**Films that contain silicon: electron affinity, band gap and ionisation energy**

The table lists electron affinity, band gap and ionisation energy for 10 films that contain silicon. All values were calculated with WC in GPAW. Before these calculations, all structures had been relaxed with r2SCAN.

| crystal | crystal structure | film | electron affinity (eV) | band gap (eV) | ionisation energy (eV) |
|---|---|---|---|---|---|
| LiSi2N3(110) | Cmc2_1 | 4.6 Å | 1.896 | 3.3 | 5.2 |
| SiC(10-10) | wurtzite | 8.0 Å, H-capped | 2.090 | 2.9 | 4.9 |
| HfSiC2(11-20) | P3m1 | 10.1 Å | 2.517 | 1.3 | 3.8 |
| SiGe(010) | Cm | 5.9 Å, H-capped | 3.147 | 1.4 | 4.6 |
| Mg2Si(110) | antifluorite | 11.2 Å | 3.736 | 0.2 | 3.9 |
| SiO2(0001) | P3_221 | 9.1 Å | 4.171 | 4.0 | 8.1 |
| Al2SiGeO7(010) | Cm | 7.8 Å | 4.399 | 2.9 | 7.3 |
| BeSiAs2(110) | I-42d | 7.5 Å | 4.743 | 0.5 | 5.2 |
| SnSiO4(010) | P2_12_12 | 4.9 Å | 4.945 | 3.0 | 7.9 |
| SiGeO4(010) | Cmmm | 9.2 Å | 5.385 | 2.2 | 7.5 |

As a rule, where the ionisation energy is higher, the band gap is larger too. SiGeO4(010) and LiSi2N3(110) go against this. SiGeO4(010) has the higher ionisation energy (7.5 eV against 5.2 eV), yet its band gap is smaller: 2.2 eV against 3.3 eV. The band gap ranges from 0.2 eV for Mg2Si(110) to 4.0 eV for SiO2(0001). Mean band gap: 3.0 eV for the 4 crystals that contain oxygen, 1.6 eV for the others.